Values of net spin moments per atom were calculated for 10 crystals that contain platinum using r2SCAN in the unnamed plane-wave code and are tabulated here. Before the present calculations, each structure was relaxed with PBE. Unlike the other columns, the mean atomic mass follows from the formula alone. The calculations say nothing about whether all of these crystals can be made, and some of them exist only on paper.

```
crystal	structure	net moment per atom (μB)	mean atomic mass (u)
MnFe2Pd7Pt2	Pmm2	1.171	108.5
Fe2NiPdPt2	P1	1.375	111.2
Fe2CoPt	Amm2	2.042	91.4
Ni3Pt	Cu3Au type	0.732	92.8
MnFe2Ni7Pt2	Pmm2	1.350	80.6
FeCoNiPt	R3m	1.487	92.1
Fe3Co2Pt	Cmmm	2.215	80.1
Fe7Co4Pt3	P4/mmm	2.143	86.6
Mn2Fe2CoNiPt2	C2/m	2.145	91.2
VCrCd2Pt2	Cm	0.000	119.7
```

In general, a higher mean atomic mass goes with a smaller net spin moment per atom in this table. One exception is Fe2CoPt compared with MnFe2Ni7Pt2. Its mean atomic mass of 91.4 u exceeds the 80.6 u of MnFe2Ni7Pt2, while its net spin moment per atom of 2.042 μB is larger than the 1.350 μB of MnFe2Ni7Pt2. Of the crystals in the table, Fe3Co2Pt has the largest net spin moment per atom, at 2.215 μB, and VCrCd2Pt2 has the smallest net spin moment per atom, at 0.000 μB.